### Density and minimum direct gap of crystals that contain barium

The table below lists the density and minimum direct gap of 13 crystals that contain barium. All values were calculated with PBEsol in the unnamed plane-wave code.

<table>
<tr><th>crystal</th><th>structure</th><th>density (g/cm³)</th><th>minimum direct gap (eV)</th></tr>
<tr><td>K5Ba2Sb3</td><td>I4/mmm</td><td>3.24</td><td>0.569</td></tr>
<tr><td>BaAlSiH</td><td>P3m1</td><td>3.96</td><td>1.187</td></tr>
<tr><td>Ba2Sc3GaO8</td><td>P3</td><td>4.12</td><td>3.466</td></tr>
<tr><td>BaBr2</td><td>P-62m</td><td>5.06</td><td>3.674</td></tr>
<tr><td>BaInBO3F2</td><td>P-62c</td><td>5.52</td><td>4.156</td></tr>
<tr><td>BaSr3Nb2Al2O12</td><td>I4mm</td><td>5.70</td><td>0.507</td></tr>
<tr><td>BaCu2S2</td><td>I4/mmm</td><td>5.97</td><td>0.356</td></tr>
<tr><td>Ba2VAlO6</td><td>Pmm2</td><td>6.18</td><td>1.143</td></tr>
<tr><td>Ba3Zr2O7</td><td>I4/mmm</td><td>6.20</td><td>3.213</td></tr>
<tr><td>Ba4Ti2PtO10</td><td>Cmce</td><td>6.68</td><td>2.047</td></tr>
<tr><td>Ba4Zr3HfO12</td><td>P4/mmm</td><td>6.81</td><td>3.373</td></tr>
<tr><td>Ba2LaTaO6</td><td>R-3</td><td>7.23</td><td>3.814</td></tr>
<tr><td>Ba3HfSn2O9</td><td>P-3m1</td><td>7.62</td><td>2.904</td></tr>
</table>

There is no discernible relation between the minimum direct gap and the density in these data. The minimum direct gap ranges from 0.356 eV for BaCu2S2 to 4.156 eV for BaInBO3F2. Averaged over the 3 crystals that contain aluminium, the minimum direct gap is 0.946 eV. The remaining crystals average 2.757 eV.

Whether each of these crystals can actually be made is not shown by such calculations. Some are known only on paper.